Crystals of four elements: computed minimum direct gaps

The following minimum direct gaps of 12 crystals of four elements were calculated with GPAW at the LDA level. Before these calculations, all structures had been relaxed with r2SCAN. Unlike the other columns, the mean atomic mass follows directly from the formula.

```
crystal	structure	minimum direct gap (eV)	mean atomic mass (u)
BaZrAl2O6	R32	3.053	37.85
Ca2ZrTiO6	Fm-3m	2.403	31.52
Rb2TaNbO6	Fm-3m	1.645	54.08
Zn2AlIn3O8	R-3m	1.607	45.01
Sc3Al2InN6	Amm2	1.390	32.31
Mg2GeSnS6	R3	1.061	43.23
Zn3PbTe2Se2	Pm	0.964	102.06
YTaNi2Sn2	R3m	0.812	104.11
ZnCd2HgS4	Pm	0.538	77.38
Sn2Sb2Te3S2	Cm	0.321	103.10
MgCdHgTe3	P3m1	0.212	120.02
ZnAu2SiS4	I-42m	0.190	76.96
```

Where the mean atomic mass is higher, the minimum direct gap is mostly smaller. Compare YTaNi2Sn2 with ZnAu2SiS4: the mean atomic mass is 104.11 u against 76.96 u, while the minimum direct gap is 0.812 eV against 0.190 eV, so the minimum direct gap of YTaNi2Sn2 is larger despite its higher mean atomic mass. The minimum direct gap ranges from 0.190 eV for ZnAu2SiS4 to 3.053 eV for BaZrAl2O6.